# Calculated maximum atomic spin moment, density of states near the Fermi level and degree of spin polarisation near the Fermi level of crystals of space group Cmmm that contain oxygen

I used the unnamed code with r2SCAN to calculate the maximum atomic spin moment, density of states near the Fermi level and degree of spin polarisation near the Fermi level of 7 crystals of space group Cmmm that contain oxygen. The table collects the results. All calculations start from structures that I relaxed earlier with PBEsol. The column with the mean atomic mass is taken from the formula, not from the calculations.

```
crystal  max. spin moment of an atom (μB)  mean atomic mass (u)  DOS within 0.2 eV of the Fermi level (states/eV per atom)  degree of spin polarisation (%)
VMnO4                               2.639                 28.31                                                      0.250                             98.4
TaVO4                               1.479                 49.31                                                      0.341                             97.0
VSbO4                               1.462                 39.45                                                      0.122                             65.4
VWO4                                1.350                 49.80                                                      0.247                             68.5
NbVO4                               1.328                 34.64                                                      0.406                             82.8
TaRuO4                              0.595                 57.67                                                      0.404                             79.6
TiTaO4                              0.399                 48.80                                                      0.446                             72.9
```

In most pairs of crystals, the one with the larger maximum atomic spin moment has the lower density of states near the Fermi level. I note VMnO4 and VSbO4 as one departure from the rule. The maximum atomic spin moment of VMnO4 (2.639 μB) is larger than that of VSbO4 (1.462 μB), and still its density of states near the Fermi level, 0.250 states/eV per atom, is higher than 0.122 states/eV per atom. Of the crystals listed, VMnO4 has the largest maximum atomic spin moment (2.639 μB) and TiTaO4 the smallest maximum atomic spin moment (0.399 μB).